For 13 crystals of two elements, the net spin moments per atom were calculated with RPBE using PySCF, and the results are given below. The crystal structures used here had been relaxed beforehand with PBEsol. No calculation is required for the mean atomic mass, which is fixed by the formula.

```
crystal,structure,mean atomic mass (u),net moment per atom (μB)
Co3Ag,Cu3Au type,71.2,1.3
FeCo,CsCl type,57.4,2.3
CoAg,P4/mmm,83.4,0.9
CoAg3,Cu3Au type,95.6,0.4
MnS2,Pa-3,39.7,0.3
EuS,rock salt,92.0,3.5
Gd2O3,P-3m1,72.5,2.8
MnTe2,Pa-3,103.4,0.8
FeSb,Cmcm,88.8,0.0
DyAl2,cubic Laves,72.2,1.7
FeO,rock salt,35.9,2.0
MnSb,NiAs type,88.3,1.6
CrSb,NiAs type,86.9,1.4
```

When the crystals are ordered by mean atomic mass, the values of the net spin moment per atom show no clear trend. At the upper end of the range of net spin moment per atom lies EuS with 3.5 μB. At the lower end lies FeSb with 0.0 μB. A similar mean atomic mass does not imply a similar net spin moment per atom, as seen for Co3Ag (71.2 u, 1.3 μB) and Gd2O3 (72.5 u, 2.8 μB).